# Table of density of states near the Fermi level, defect formation energy and maximum shift of a host atom for a set of point defects in crystals that contain nitrogen

This table brings together the density of states near the Fermi level, defect formation energy and maximum shift of a host atom of 14 point defects in crystals that contain nitrogen. The numbers come from calculations with PBE in the unnamed code.

```
crystal   crystal structure                                              defect  DOS within 0.4 eV of the Fermi level (states/eV per atom)  defect formation energy (eV)  max. shift of a host atom (Å)
TaWN2                  Imm2                  Ta-on-W antisite, cell of 32 atoms                                                        0.4                          -2.1                           0.01
W6MoN7                   Cm           N vacancy (site 4 of 7), cell of 41 atoms                                                        0.5                          -0.4                           0.10
Hf2TiCN2               Imm2                 Hf-on-Ti antisite, cell of 30 atoms                                                        0.3                          -0.1                           0.04
Hf4CN3                 Cmmm     C-on-N antisite (site 2 of 2), cell of 32 atoms                                                        0.3                           1.1                           0.03
ZrHfN2                 C2/m                    H interstitial, cell of 33 atoms                                                        0.3                           1.4                           0.12
Zr7HfN8                C2/m                    H interstitial, cell of 33 atoms                                                        0.3                           1.4                           0.12
Ti2N               P4_2/mnm                    N interstitial, cell of 25 atoms                                                        0.5                           2.6                           0.07
Zr8CN7                 C2/m          Zr vacancy (site 4 of 4), cell of 31 atoms                                                        0.3                           3.1                           0.11
TiNb3N4               P-6m2          Nb vacancy (site 2 of 2), cell of 31 atoms                                                        0.4                           3.4                           0.22
Nb3CN2                P-6m2                         N vacancy, cell of 23 atoms                                                        0.4                           3.6                           0.03
NbMo2CN2               P3m1                    N interstitial, cell of 25 atoms                                                        0.3                           3.6                           0.52
Ti2Mo2CN              I-4m2                   Mo interstitial, cell of 31 atoms                                                        0.6                           3.6                           2.43
NbN               NiAs type                    N interstitial, cell of 37 atoms                                                        0.2                           4.3                           0.65
Zr3CN2                 C2/m  Zr vacancy (next to 2 C and 4 N), cell of 23 atoms                                                        0.2                           4.8                           0.13
```

The largest maximum shift of a host atom belongs to the Mo interstitial in Ti2Mo2CN and the smallest maximum shift of a host atom to the Ta-on-W antisite in TaWN2, with 2.43 Å and 0.01 Å respectively. The defect formation energy and the maximum shift of a host atom follow each other fairly well. A higher defect formation energy usually means a larger maximum shift of a host atom. An exception to this trend shows up with the N vacancy in Nb3CN2 and the H interstitial in ZrHfN2. Although the N vacancy in Nb3CN2 has the higher defect formation energy of the two (3.6 eV against 1.4 eV), its maximum shift of a host atom is smaller, at 0.03 Å against 0.12 Å. The same happens with the Zr vacancy in Zr3CN2 and the Mo interstitial in Ti2Mo2CN. Although the Zr vacancy in Zr3CN2 has the higher defect formation energy of the two (4.8 eV versus 3.6 eV), its maximum shift of a host atom is smaller, with 0.13 Å for the Zr vacancy in Zr3CN2 against 2.43 Å for the Mo interstitial in Ti2Mo2CN. The mean maximum shift of a host atom is 1.02 Å among the 3 crystals that contain molybdenum and 0.14 Å among the rest. We consider neutral defects only, with energies given for atoms exchanged with the pure elements.